**Debye temperature, elastic constant C13 and minimum optical phonon frequency computed for crystals that contain potassium**

This table contains calculated values of Debye temperature, elastic constant C13 and minimum optical phonon frequency for 12 crystals that contain potassium. The calculations used PET-OMat-S and were carried out in UPET.

```
crystal   structure  elastic Debye temperature (K)  C13 (GPa)  min. optical phonon at Γ (cm⁻¹)
K5Sr2Bi3     I4/mmm                          140.4       8.51                            26.70
KMgBi        P4/nmm                          167.5      10.79                            50.77
K5Cd2As3     I4/mmm                          197.5      12.09                            38.01
KVSe2           R3m                          214.7      29.32                            99.62
KLi6Sc         R-3m                          235.4       6.88                            65.45
KMnO2         I-42d                          333.0      28.23                           106.73
KAsS2          R-3m                          347.7      26.45                           -48.54
KSbSO2         P4mm                          348.6      29.58                            96.45
KMgP         P4/nmm                          352.6      16.64                           103.10
KSbN2O8         R-3                          427.8      21.65                           -41.18
KAlC2O6         R-3                          549.6      32.88                           124.58
K2ZrMoO6     P4/mmm                          632.3      56.06                          -294.48
```

The largest value of elastic constant C13 is found for K2ZrMoO6, the smallest for KLi6Sc. The two values are 56.06 GPa and 6.88 GPa. The data show a tendency for a higher Debye temperature to go with a higher elastic constant C13. Compare KMgP (Debye temperature 352.6 K, elastic constant C13 16.64 GPa) with KVSe2 (Debye temperature 214.7 K, elastic constant C13 29.32 GPa). Here the crystal with the higher Debye temperature has the lower elastic constant C13. KLi6Sc and KMgBi also run counter to the tendency. Of the two, KLi6Sc has the higher Debye temperature (235.4 K versus 167.5 K), while its elastic constant C13 is lower (6.88 GPa versus 10.79 GPa). Of the crystals in the table, 5 contain oxygen. Their mean elastic constant C13 is 33.68 GPa, compared with 15.81 GPa for the others. A negative value in this table is to be read as an imaginary frequency. Where one occurs, the structure is not stable in the form considered.